Here are volume per atom and density for 8 crystals of space group Pm. None of these are measured. They were calculated with r2SCAN in VASP 6.6.1. Unlike the other columns, the mean atomic mass is not computed. The formula gives it.

| crystal | mean atomic mass (u) | volume per atom (Å³) | density (g/cm³) |
|---|---|---|---|
| Ga3In2Sb3N8 | 57.3 | 15.0 | 6.329 |
| TiMoCN | 42.5 | 10.1 | 6.996 |
| WMoSbAsP2 | 89.7 | 17.1 | 8.723 |
| Si11C5 | 23.1 | 14.3 | 2.686 |
| HfTi2VSi8 | 45.8 | 14.4 | 5.288 |
| YSc3Al2N6 | 30.1 | 11.6 | 4.301 |
| HfTi3Si2Ge2 | 65.4 | 15.9 | 6.823 |
| Ge12SnPb3 | 100.7 | 26.8 | 6.253 |

The largest volume per atom in the table belongs to Ge12SnPb3. The smallest belongs to TiMoCN. Mean atomic mass and volume per atom tend to go together. Where the mean atomic mass is higher, the volume per atom is usually larger too. TiMoCN and Si11C5 are one exception. The mean atomic mass of TiMoCN is higher (42.5 u against 23.1 u). But its volume per atom is smaller (10.1 Å³ against 14.3 Å³). 3 crystals here contain nitrogen. Their mean volume per atom is 12.2 Å³. For the others, it is 17.7 Å³.